Tabulated mean nearest-neighbour distance and density of crystals that contain magnesium

Listed below are 10 crystals that contain magnesium together with their mean nearest-neighbour distance and density. These values were obtained from SevenNet-l3i5 calculations in SevenNet 0.13.0. The mean atomic mass is included for reference. It is determined by the formula, not by the calculations.

```
crystal,structure,mean nearest-neighbour distance (Å),density (g/cm³),mean atomic mass (u)
MgHg3O4,Pm,2.141,8.525,86.3
MgZn3O4,I-42m,1.995,4.778,35.6
MgZn3O4,Cm,1.996,4.774,35.6
SrMgF4,Cmc2_1,2.075,3.728,31.3
Mg3CdS4,P-43m,2.480,2.734,39.2
La2MgSiO6,P4/mmm,2.000,6.252,42.6
Mg2ZrTiO6,Fm-3m,2.119,3.723,28.4
LiMg2Au,Heusler,2.853,5.865,63.1
Mg6BiSbAs2,Aem2,2.740,3.791,62.6
K2MgZnF6,Fm-3m,2.201,3.416,28.2
```

Of the crystals in the table, MgHg3O4 has the highest density, at 8.525 g/cm³, and Mg3CdS4 has the lowest, at 2.734 g/cm³. The data indicate that mean atomic mass and density tend to increase together. A higher mean atomic mass is mostly accompanied by a higher density. This does not hold for Mg3CdS4 and SrMgF4. The mean atomic mass is 39.2 u for Mg3CdS4 and 31.3 u for SrMgF4, whereas the density is 2.734 g/cm³ for Mg3CdS4 and 3.728 g/cm³ for SrMgF4, so that the density of Mg3CdS4 is lower. The lower density of Mg3CdS4 relative to SrMgF4, despite its heavier atoms, is explained by volume. Each atom of Mg3CdS4 occupies 23.805 Å³, compared with 13.952 Å³ in SrMgF4. The results for Mg6BiSbAs2 and MgZn3O4 (I-42m) do not follow the tendency either. Mg6BiSbAs2 shows the higher mean atomic mass of the two (62.6 u compared with 35.6 u), whereas its density, at 3.791 g/cm³, is lower than the value of 4.778 g/cm³ obtained for MgZn3O4 (I-42m). The atoms of Mg6BiSbAs2 take up more room than those of MgZn3O4 (I-42m), at 27.436 Å³ per atom compared with 12.358 Å³. This is why Mg6BiSbAs2 is the less dense of the two even though its atoms are heavier.